### Summary of computed maximum zone-centre phonon frequency without LO shift and volume per atom for crystals that contain lanthanum

The following table contains the calculated maximum zone-centre phonon frequency without LO shift and volume per atom for 9 crystals that contain lanthanum. All values were obtained with PET-MAD-S 1.6 in UPET.

| crystal | structure | max. phonon at Γ, no LO shift (cm⁻¹) | volume per atom (Å³) |
|---|---|---|---|
| LaAl3C3 | P6_3/mmc | 771.74 | 13.44 |
| LaSc2AlN4 | I-4m2 | 632.55 | 12.79 |
| LaAgSO | P4/nmm | 451.13 | 18.73 |
| La2ZnP2Te | P-6m2 | 418.79 | 33.76 |
| LaAlAsP | Pmm2 | 403.29 | 28.74 |
| LaRh3Si2 | P6/mmm | 377.02 | 16.65 |
| LaMg3 | Fm-3m | 227.10 | 26.08 |
| LaBi2 | Cmce | 110.93 | 33.12 |
| LaBi | rock salt | 91.29 | 36.84 |

In most cases, a larger volume per atom was accompanied by a lower maximum zone-centre phonon frequency without LO shift. The trend was broken by La2ZnP2Te and LaMg3: although the volume per atom was larger for La2ZnP2Te (33.76 Å³) than for LaMg3 (26.08 Å³), the maximum zone-centre phonon frequency without LO shift of La2ZnP2Te was higher, at 418.79 cm⁻¹ against 227.10 cm⁻¹. For La2ZnP2Te and LaBi2, the volume per atom was almost equal, 33.76 Å³ versus 33.12 Å³, while the maximum zone-centre phonon frequency without LO shift was 418.79 cm⁻¹ for La2ZnP2Te and 110.93 cm⁻¹ for LaBi2.

The calculations say nothing about whether each of these crystals can be prepared. Some have only been proposed in theory.